# Crystals of three elements: linear thermal expansion coefficient at 300 K, transverse speed of sound, longitudinal speed of sound and shear modulus

For 13 crystals of three elements, we calculated the linear thermal expansion coefficient at 300 K, transverse speed of sound, longitudinal speed of sound and shear modulus with PET-OMAD-S in UPET, and the results are collected in the table below.

| crystal | linear thermal expansion at 300 K (×10⁻⁶/K) | transverse speed of sound (km/s) | longitudinal speed of sound (km/s) | shear modulus (GPa) |
|---|---|---|---|---|
| LiIn2Pd (Heusler) | 20 | 1.77 | 3.7 | 25.79 |
| HfSn3O8 (Immm) | 4 | 3.02 | 6.1 | 68.33 |
| SiGeO4 (I4_1md) | 6 | 5.48 | 9.4 | 158.68 |
| NaLi7Se4 (P-43m) | 25 | 2.72 | 4.6 | 21.25 |
| ZrV2B6 (R-3m) | 6 | 6.18 | 9.7 | 213.07 |
| TaNb2B6 (R-3m) | 8 | 4.61 | 7.6 | 186.30 |
| Mg8SiSn3 (Pm-3m) | 16 | 2.83 | 4.8 | 26.36 |
| ScAl2In (P4/mmm) | 17 | 3.14 | 5.4 | 47.21 |
| TaAl2B6 (R-3m) | 8 | 4.70 | 8.0 | 140.07 |
| K2PdBr4 (P4/mmm) | 49 | 1.38 | 2.4 | 6.90 |
| BaSr3S4 (Pm-3m) | 14 | 2.76 | 4.8 | 29.65 |
| Ta3NbP4 (C2) | 6 | 3.21 | 5.7 | 105.19 |
| MgNiBi (half-Heusler) | 14 | 2.23 | 3.9 | 40.69 |

Of all entries, K2PdBr4 has the largest linear thermal expansion coefficient at 300 K (49 ×10⁻⁶/K) and HfSn3O8 the smallest (4 ×10⁻⁶/K). Crystals with a higher shear modulus tend to have a smaller linear thermal expansion coefficient at 300 K. Exceptions do occur. TaNb2B6 has a higher shear modulus than HfSn3O8 (186.30 GPa against 68.33 GPa), yet its linear thermal expansion coefficient at 300 K is larger (8 ×10⁻⁶/K against 4 ×10⁻⁶/K).